Table of effective electron masses for crystals that contain lead

None of the numbers below were measured. The effective electron masses of these 11 crystals that contain lead were calculated with rev-vdW-DF2 in Quantum ESPRESSO. The mean atomic mass is simply worked out from the formula, not calculated like the other properties.

| crystal | structure | mean atomic mass (u) | electron mass (mₑ) |
|---|---|---|---|
| MgCdPb2O4 | P4mm | 77 | 0.68 |
| ZrPbCO | P3m1 | 82 | 0.64 |
| NbPb2BiO6 | Pmm2 | 81 | 0.54 |
| TaPb2BiO6 | Pmm2 | 90 | 0.54 |
| GePbO2 | Cm | 78 | 0.53 |
| CdPbO2 | P4/nmm | 88 | 0.51 |
| Pb2OF2 | C2/m | 94 | 0.50 |
| CaSn2PbI4F4 | P4mm | 89 | 0.40 |
| SnPbO2 | P4/nmm | 89 | 0.31 |
| Pb2SeS | P4mm | 131 | 0.19 |
| Pb8Se7S | Amm2 | 140 | 0.14 |

Of all the crystals here, MgCdPb2O4 has the largest effective electron mass (0.68 mₑ) and Pb8Se7S the smallest (0.14 mₑ). Look down the table and a trend appears: crystals whose effective electron mass is larger usually have a mean atomic mass that is lower. The trend does not hold for TaPb2BiO6 and CdPbO2. With 0.54 mₑ against 0.51 mₑ, TaPb2BiO6 is the one whose effective electron mass is larger, but its mean atomic mass is higher (90 u against 88 u). On average, the effective electron mass is 0.53 mₑ for the 8 crystals that contain oxygen and 0.24 mₑ for the others.